**Progress table: lattice parameter b, lattice parameter c and density of states near the Fermi level of crystals of space group C2/m**

I have now computed lattice parameter b, lattice parameter c and density of states near the Fermi level for 6 crystals of space group C2/m with BLYP, running SIESTA, and the results are collected in the following table.

| crystal | b (Å) | c (Å) | DOS within 0.2 eV of the Fermi level (states/eV per atom) |
|---|---|---|---|
| ZrHfW2C4 | 3.228 | 5.595 | 0.31 |
| ZrNbW2C4 | 3.198 | 5.617 | 0.29 |
| ZrTiW2C4 | 3.160 | 5.559 | 0.34 |
| ZrAlW2C4 | 3.139 | 5.408 | 0.33 |
| Co3Pd | 2.651 | 4.566 | 1.08 |
| Co3Cu | 2.534 | 4.411 | 1.06 |

Co3Pd comes out with the highest density of states near the Fermi level in the table, 1.08 states/eV per atom, while the lowest density of states near the Fermi level, 0.29 states/eV per atom, belongs to ZrNbW2C4. Broadly, a crystal with a larger lattice parameter c has a lower density of states near the Fermi level in these results. I note an exception in ZrTiW2C4 compared with ZrAlW2C4: its lattice parameter c is larger (5.559 Å versus 5.408 Å), while its density of states near the Fermi level is higher (0.34 states/eV per atom versus 0.33 states/eV per atom).